**Crystals that contain potassium, with calculated minimum optical phonon frequency, elastic constant C11 and elastic constant C12**

Calculations with PBEsol in GPAW 26.7.0 gave the minimum optical phonon frequency, elastic constant C11 and elastic constant C12 of the 13 crystals that contain potassium listed here.

| crystal | structure | min. optical phonon at Γ (cm⁻¹) | C11 (GPa) | C12 (GPa) |
|---|---|---|---|---|
| K2NbBiO6 | Fm-3m | 79.4 | 338.4 | 54.6 |
| KLuF4 | R-3m | 77.8 | 112.8 | 52.1 |
| K2CuAsCl6 | Fm-3m | -44.0 | 60.4 | 29.8 |
| KPb2PCl2 | P-6m2 | 41.8 | 48.5 | 26.4 |
| KMnAuS2 | I-4m2 | 22.8 | 79.1 | 25.6 |
| K2MgH2F2 | I4/mmm | 107.7 | 80.5 | 19.7 |
| KNaSe | P4/nmm | 85.0 | 34.8 | 14.8 |
| K2PtF4 | P4/mmm | 78.1 | 43.7 | 13.7 |
| K2GaInSe4 | I-42m | 70.8 | 42.3 | 13.2 |
| K3Bi | Fm-3m | 55.3 | 16.6 | 12.0 |
| K4SnS4 | P-43m | 47.3 | 35.1 | 11.6 |
| K5Sr2Bi3 | I4/mmm | 28.0 | 29.3 | 10.3 |
| KLiZnTe2 | I-4m2 | 70.2 | 56.7 | 7.0 |

Between the minimum optical phonon frequency and the elastic constant C11, the table revealed no consistent tendency. Where the table gave a negative phonon frequency, that frequency was imaginary, and the structure was therefore not stable in this form.